The table lists the volume per atom, density and effective electron mass of 6 crystals of three elements, calculated with rev-vdW-DF2 in CP2K.

<table>
<tr><th>crystal</th><th>structure</th><th>volume per atom (Å³)</th><th>density (g/cm³)</th><th>electron mass (mₑ)</th></tr>
<tr><td>ScCuS2</td><td>P3m1</td><td>18.125</td><td>4.0</td><td>0.739</td></tr>
<tr><td>GaAlN2</td><td>P3m1</td><td>11.190</td><td>4.6</td><td>0.210</td></tr>
<tr><td>CdPbS2</td><td>P-4m2</td><td>31.111</td><td>5.1</td><td>0.356</td></tr>
<tr><td>GaCuO2</td><td>P6_3/mmc</td><td>11.384</td><td>6.0</td><td>0.449</td></tr>
<tr><td>Zn3WN4</td><td>Pmn2_1</td><td>12.456</td><td>7.3</td><td>0.823</td></tr>
<tr><td>Hg2IF</td><td>I4mm</td><td>30.252</td><td>7.5</td><td>0.635</td></tr>
</table>

The effective electron mass shows no systematic dependence on the volume per atom for these crystals. The largest volume per atom in the table belongs to CdPbS2 (31.111 Å³), the smallest volume per atom to GaAlN2 (11.190 Å³).